### Density and mean nearest-neighbour distance across crystals of space group R3m

This covers 16 crystals of space group R3m. For each one the table gives density and mean nearest-neighbour distance, calculated with MACE-MPA-0 in MACE 0.3.16.

```
crystal       density (g/cm³)  mean nearest-neighbour distance (Å)
SrMgSO                   3.75                                 2.51
Co2Ni2IrSi10             5.75                                 2.33
HfSn3Se4S4               5.22                                 2.63
Zn7Se5S2                 4.78                                 2.43
Ga3In2P5                 4.25                                 2.44
VTl3Se3S                 6.67                                 2.56
Ga3AlAs4                 4.72                                 2.48
ZrC                      5.36                                 2.17
BaHf3O6                  9.31                                 2.14
Ga2In3AsN4               6.18                                 2.14
VSi4C5                   3.44                                 1.90
Zn5Se2S3                 4.47                                 2.38
Sc4Al3N7                 4.16                                 2.15
Ga3In2As5                5.16                                 2.53
Ga2In3Sb4P               5.29                                 2.67
YSc2Al2Sb5               5.44                                 2.91
```

Sorting by mean nearest-neighbour distance doesn't put the densities in any clear order. The density ranges from 3.44 g/cm³ for VSi4C5 to 9.31 g/cm³ for BaHf3O6.

The calculations say nothing about whether each crystal can be made. Some of them exist only on paper.